Minimum direct gap and Young's modulus for a set of crystals that contain magnesium

PBEsol calculations in VASP give the minimum direct gap and Young's modulus of the 10 crystals that contain magnesium listed here. Not all of these crystals need be makeable, and calculations of this kind cannot tell. Some exist only on paper.

| crystal | minimum direct gap (eV) | Young's modulus (GPa) |
|---|---|---|
| KMgAs (P6_3mc) | 0.329 | 25.0 |
| MgZnCd2Se4 (Amm2) | 0.969 | 47.3 |
| LiMgAs (Pnma) | 1.259 | 85.5 |
| MgPbS2 (R-3m) | 1.296 | 91.4 |
| YbMg2Sb2 (P-3m1) | 1.349 | 72.7 |
| Mg4SiSnO8 (P3m1) | 2.928 | 107.3 |
| CaMgO4 (P2_1/c) | 3.520 | 114.0 |
| Mg2SiGeN4 (Pc) | 3.578 | 237.1 |
| Ca3MgO4 (P4/mmm) | 3.719 | 204.6 |
| Mg2Al3GaO8 (R-3m) | 4.512 | 240.6 |

In most cases, the crystals with the higher Young's modulus also have the larger minimum direct gap. LiMgAs and YbMg2Sb2 run against this: LiMgAs has the higher Young's modulus (85.5 GPa against 72.7 GPa), yet its minimum direct gap is smaller (1.259 eV against 1.349 eV). Of all entries, Mg2Al3GaO8 has the highest Young's modulus (240.6 GPa) and KMgAs the lowest (25.0 GPa).